The rows hold 10 crystals of three elements. Their density of states at the Fermi level and maximum atomic spin moment are calculated values, obtained with LDA in VASP 6.6.1. The geometries come from an earlier relaxation with PBEsol. The mean atomic masses need no calculation. The formulas fix them.

| crystal | mean atomic mass (u) | DOS at the Fermi level (states/eV per atom) | max. spin moment of an atom (μB) |
|---|---|---|---|
| InFe3Ir4 (Pmmm) | 131.40 | 1.406 | 2.9 |
| Fe3NiN (Pm-3m) | 48.05 | 1.384 | 1.8 |
| FeCo2Ni3 (C2/m) | 58.30 | 1.195 | 2.5 |
| InFe3Rh4 (Pmmm) | 86.75 | 1.090 | 3.0 |
| MgCuO2 (R-3m) | 29.96 | 0.911 | 0.6 |
| TiCrSe2 (P-3m1) | 64.45 | 0.908 | 2.8 |
| InFe3Cu4 (Pmmm) | 67.07 | 0.907 | 2.4 |
| MgCoO2 (R-3m) | 28.81 | 0.719 | 2.5 |
| MgFeO2 (R-3m) | 28.04 | 0.450 | 3.5 |
| MgCrO2 (R-3m) | 27.07 | 0.394 | 2.0 |

At the top for density of states at the Fermi level stands InFe3Ir4, with 1.406 states/eV per atom. At the bottom stands MgCrO2, with 0.394 states/eV per atom. Sort the rows by mean atomic mass, and the density of states at the Fermi level mostly rises along with it.

One exception is InFe3Cu4. Its mean atomic mass is higher than that of Fe3NiN, 67.07 u against 48.05 u. Yet its density of states at the Fermi level is lower, 0.907 states/eV per atom against 1.384 states/eV per atom. The crystals that contain oxygen, 4 of them, have a mean density of states at the Fermi level of 0.619 states/eV per atom. For those that do not, it is 1.148 states/eV per atom.